**Density, minimum direct gap and formation energy across crystals of space group R-3m**

Let's look at 7 crystals of space group R-3m. We use VASP 6.6.1 with PBEsol to calculate their density, minimum direct gap and formation energy, and the table sums them up.

```
crystal     density (g/cm³)  minimum direct gap (eV)  formation energy (eV/atom)
BaPb3Se2S2            7.099                     0.77                      -0.889
Zr3TiO8               5.970                     2.09                      -3.356
MgSnSe2               5.287                     0.37                      -0.803
BaZnF4                5.171                     4.31                      -2.890
KPd2O3                5.061                     0.61                      -0.880
Li3AgH4               3.206                     1.07                      -0.258
K4TaInCl12            2.857                     1.72                      -1.634
```

Formation energy and minimum direct gap tend to pull in opposite directions here: a higher formation energy usually comes with a smaller minimum direct gap. Compare Li3AgH4 with KPd2O3. With -0.258 eV/atom against -0.880 eV/atom, Li3AgH4 has the higher formation energy, yet its minimum direct gap of 1.07 eV comes out larger than the 0.61 eV we find for KPd2O3. BaZnF4 has the largest minimum direct gap in the table, 4.31 eV, and MgSnSe2 has the smallest, 0.37 eV.